# Defect formation energy and gap between filled and empty levels of hydrogen interstitials

The table lists the defect formation energy and gap between filled and empty levels of 10 hydrogen interstitials, calculated with PBEsol in Quantum ESPRESSO.

| crystal | crystal structure | defect | defect formation energy (eV) | gap between filled and empty levels (eV) |
|---|---|---|---|---|
| GaAl3N4 | Pm-3m | H interstitial, cell of 33 atoms | 3.976 | 0.000 |
| Au2O3 | Fdd2 | H interstitial, cell of 31 atoms | -0.610 | 0.000 |
| ZrHfO4 | Pc | H interstitial, cell of 25 atoms | 2.048 | 0.000 |
| Ga3InN4 | P3m1 | H interstitial, cell of 33 atoms | 1.419 | 0.000 |
| MgZnO2 | P3m1 | H interstitial, −1.5% biaxial strain in the (0001) plane, cell of 37 atoms | 1.627 | 0.000 |
| WO3 | ReO3 type | H interstitial, cell of 33 atoms | 2.353 | 0.018 |
| ZrHfPb2O6 | R3m | H interstitial, cell of 31 atoms | 2.316 | 0.129 |
| RbMnSb | P4/nmm | H interstitial, −1.5% biaxial strain in the (001) plane, cell of 25 atoms | 0.406 | 0.334 |
| NaCoO2 | R-3m | H interstitial, cell of 29 atoms | 1.585 | 0.577 |
| MgO | rock salt | H interstitial, cell of 33 atoms | 3.678 | 0.926 |

The gap between filled and empty levels and the defect formation energy show no clear relation in this table.

All defects here are neutral. Their energies assume that atoms are exchanged with the pure elements.